For 13 films with (100) faces, the work function, mean nearest-neighbour distance and surface energy given here come from PBEsol calculations run in VASP.

```json
[
  {"crystal": "Au3Pd(100)", "crystal structure": "I4/mmm", "film": "4.1 Å", "work function (eV)": 5.51, "mean nearest-neighbour distance (Å)": 2.7651, "surface energy (J/m²)": 1.43},
  {"crystal": "Li3AlGa2O6(100)", "crystal structure": "C2/m", "film": "8.4 Å", "work function (eV)": 5.24, "mean nearest-neighbour distance (Å)": 1.8541, "surface energy (J/m²)": 2.21},
  {"crystal": "CuPd3(100)", "crystal structure": "I4/mmm", "film": "3.8 Å", "work function (eV)": 5.15, "mean nearest-neighbour distance (Å)": 2.5857, "surface energy (J/m²)": 1.92},
  {"crystal": "Au3Pd2(100)", "crystal structure": "C2/m", "film": "8.1 Å", "work function (eV)": 5.15, "mean nearest-neighbour distance (Å)": 2.7406, "surface energy (J/m²)": 1.57},
  {"crystal": "AlFe2B2(100)", "crystal structure": "Cmmm", "film": "7.2 Å", "work function (eV)": 4.93, "mean nearest-neighbour distance (Å)": 1.9772, "surface energy (J/m²)": 3.30},
  {"crystal": "Te(100)", "crystal structure": "Cmmm", "film": "11.3 Å", "work function (eV)": 4.72, "mean nearest-neighbour distance (Å)": 3.0761, "surface energy (J/m²)": 0.34},
  {"crystal": "TiTaCo2Si2(100)", "crystal structure": "Pmn2_1", "film": "7.3 Å", "work function (eV)": 4.61, "mean nearest-neighbour distance (Å)": 2.3282, "surface energy (J/m²)": 3.16},
  {"crystal": "InAu2Sb(100)", "crystal structure": "Pmmn", "film": "6.6 Å", "work function (eV)": 4.60, "mean nearest-neighbour distance (Å)": 2.7584, "surface energy (J/m²)": 0.76},
  {"crystal": "TaSiAs(100)", "crystal structure": "P4/nmm", "film": "7.0 Å", "work function (eV)": 4.58, "mean nearest-neighbour distance (Å)": 2.5593, "surface energy (J/m²)": 2.15},
  {"crystal": "ZrHfAs4(100)", "crystal structure": "Pmn2_1", "film": "3.7 Å", "work function (eV)": 4.54, "mean nearest-neighbour distance (Å)": 2.5586, "surface energy (J/m²)": 1.09},
  {"crystal": "FeCo(100)", "crystal structure": "Cmmm", "film": "5.6 Å", "work function (eV)": 4.24, "mean nearest-neighbour distance (Å)": 2.3349, "surface energy (J/m²)": 2.88},
  {"crystal": "Nb4N3(100)", "crystal structure": "I4/mmm", "film": "4.4 Å", "work function (eV)": 3.26, "mean nearest-neighbour distance (Å)": 2.1322, "surface energy (J/m²)": 1.77},
  {"crystal": "BaPb(100)", "crystal structure": "Cmcm", "film": "10.6 Å", "work function (eV)": 2.80, "mean nearest-neighbour distance (Å)": 3.3146, "surface energy (J/m²)": 0.69}
]
```

Sorting by surface energy does not bring the work functions into any clear order. The mean work function is 5.27 eV for the 3 crystals that contain palladium and 4.35 eV for all others.